# Results for lithium vacancies in crystals that contain lithium: defect formation energy and outward shift of the neighbours

Using UPET and PET-OMAD-S, we obtained the defect formation energy and outward shift of the neighbours of 9 lithium vacancies in crystals that contain lithium, listed in the table that follows.

| crystal | crystal structure | defect | defect formation energy (eV) | mean outward shift of neighbours (Å) |
|---|---|---|---|---|
| LiB2C4 | Cmmm | Li vacancy, cell of 27 atoms | 2.1 | 0.00 |
| Li15Si4 | I-43d | Li vacancy (13-fold site), cell of 37 atoms | 1.2 | -0.05 |
| LiGa2Ir | I4/mmm | Li vacancy, +1.5% biaxial strain in the (001) plane, cell of 31 atoms | 0.8 | -0.05 |
| Li2LaAl | Heusler | Li vacancy, cell of 31 atoms | -0.1 | -0.24 |
| Li | R-3m | Li vacancy, +2% biaxial strain in the (111) plane, cell of 35 atoms | 0.6 | -0.04 |
| Li2InAg | F-43m | Li vacancy (next to 4 In and 4 Li), cell of 31 atoms | 0.9 | -0.11 |
| LiPdPt6 | P4/mmm | Li vacancy, cell of 31 atoms | 2.4 | -0.02 |
| LiAu2 | CdI2 type | Li vacancy, +1.2% biaxial strain in the (0001) plane, cell of 26 atoms | 1.2 | -0.04 |
| LiHg | CsCl type | Li vacancy, cell of 31 atoms | 1.1 | -0.08 |

Broadly, where the defect formation energy is higher, the outward shift of the neighbours is larger too. Compare the Li vacancy in LiHg and the Li vacancy in Li. The Li vacancy in LiHg has the higher defect formation energy, 1.1 eV against 0.6 eV, yet the outward shift of the neighbours of the Li vacancy in LiHg, at -0.08 Å, is smaller than the -0.04 Å of the Li vacancy in Li. The outward shift of the neighbours ranges from -0.24 Å for the Li vacancy in Li2LaAl to 0.00 Å for the Li vacancy in LiB2C4. The defects considered here are neutral. Their energies are given for atoms exchanged with the pure elements.